We have now calculated the density, band gap and mean nearest-neighbour distance for 12 crystals that contain scandium, using revPBE in SIESTA, and the results are collected in the table.

| crystal | structure | density (g/cm³) | band gap (eV) | mean nearest-neighbour distance (Å) |
|---|---|---|---|---|
| Sc2AlN3 | Cmc2_1 | 3.473 | 1.03 | 1.98 |
| Sc3GaN4 | P-6m2 | 4.062 | 1.13 | 2.13 |
| ScAlN2 | R-3m | 4.095 | 0.84 | 2.14 |
| Sc2GaN3 | Cmc2_1 | 4.241 | 1.14 | 2.04 |
| ScNbO4 | P-4m2 | 5.046 | 1.83 | 2.02 |
| ScGaN2 | R-3m | 5.444 | 1.52 | 2.21 |
| ScGeSbTe4 | I-4m2 | 5.497 | 0.00 | 3.00 |
| ScTaO4 | Cmc2_1 | 6.052 | 3.44 | 1.97 |
| Sc3HfN4 | Pm-3m | 6.579 | 0.00 | 2.27 |
| ScRuGe2 | Heusler | 7.295 | 0.00 | 2.78 |
| ScTaNb2Mn2 | Imm2 | 8.642 | 0.00 | 2.68 |
| ScTaC2 | R-3m | 8.722 | 0.00 | 2.26 |

As a rough rule here, the larger the mean nearest-neighbour distance, the smaller the band gap. The trend does not hold for ScGaN2 compared with Sc2AlN3. With 2.21 Å against 1.98 Å, ScGaN2 has the larger mean nearest-neighbour distance, but its band gap of 1.52 eV is larger than that of Sc2AlN3, which is 1.03 eV. ScGeSbTe4 comes out on top for mean nearest-neighbour distance with 3.00 Å, while ScTaO4 sits at the bottom with 1.97 Å. Sc2AlN3 and ScTaO4 have almost the same mean nearest-neighbour distance (1.98 Å and 1.97 Å), but their band gap differs clearly, 1.03 eV against 3.44 eV.